The table below lists the volume per atom and density of 10 crystals of two elements, as I calculated them with PBEsol+D3(BJ) in VASP. The column with the mean atomic mass is taken from the formula, not from the calculations.

| crystal | volume per atom (Å³) | mean atomic mass (u) | density (g/cm³) |
|---|---|---|---|
| CaCl2 (rutile) | 27.0 | 37.0 | 2.3 |
| Na3In (Fm-3m) | 26.5 | 45.9 | 2.9 |
| KI (rock salt) | 40.1 | 83.0 | 3.4 |
| Al2O3 (R-3c) | 8.4 | 20.4 | 4.0 |
| InP (rock salt) | 19.6 | 72.9 | 6.2 |
| ScCd (CsCl type) | 20.3 | 78.7 | 6.4 |
| TaS2 (P6_3/mmc) | 17.2 | 81.7 | 7.9 |
| CdO (rock salt) | 12.7 | 64.2 | 8.4 |
| HfO2 (fluorite) | 10.4 | 70.2 | 11.2 |
| WGe (rock salt) | 16.2 | 128.2 | 13.2 |

The volume per atom of KI, 40.1 Å³, is the largest in the table, and that of Al2O3, 8.4 Å³, is the smallest. I find that a higher density usually goes with a smaller volume per atom here. One deviation concerns TaS2 and Al2O3: with 7.9 g/cm³ against 4.0 g/cm³, TaS2 has the higher density, yet its volume per atom, 17.2 Å³, is larger than the 8.4 Å³ of Al2O3. The higher density of TaS2 comes from the heavier atoms: a mean atomic mass of 81.7 u for TaS2 against 20.4 u for Al2O3. This more than makes up for the larger volume per atom of TaS2. Averaged over the 3 crystals that contain oxygen, the volume per atom is 10.5 Å³. For the rest it is 23.8 Å³.